For 8 sheets that contain tellurium I calculated the band gap and mean nearest-neighbour distance with r2SCAN+D3(BJ)-ATM, using the unnamed code, and collected the results in the table below.

```
crystal,form,band gap (eV),mean nearest-neighbour distance (Å)
Y2Te2Se,"turned 180°, Te over Y",1.27,2.975
Ta5Te2,single layer,0.00,2.875
YSbTe2Se,single layer,1.39,2.931
Ga2TeSe,4 layers,0.64,2.498
Bi2Sb2Te3Se3,single layer,1.13,2.903
ZrTiTe4,single layer,0.00,2.810
Ti2Sn2TeSe3S4,single layer,0.00,2.527
TiSnTe2S2,single layer,0.00,2.577
```

The 5 crystals that contain selenium have a mean band gap of 0.89 eV, and the rest have a mean of 0.00 eV. Mean nearest-neighbour distance and band gap broadly move in the same direction in this set: a larger mean nearest-neighbour distance tends to come with a larger band gap. Ta5Te2 and Ga2TeSe go against the trend. The mean nearest-neighbour distance is larger for Ta5Te2 (2.875 Å versus 2.498 Å), but the band gap of Ta5Te2 (0.00 eV) is smaller than that of Ga2TeSe (0.64 eV).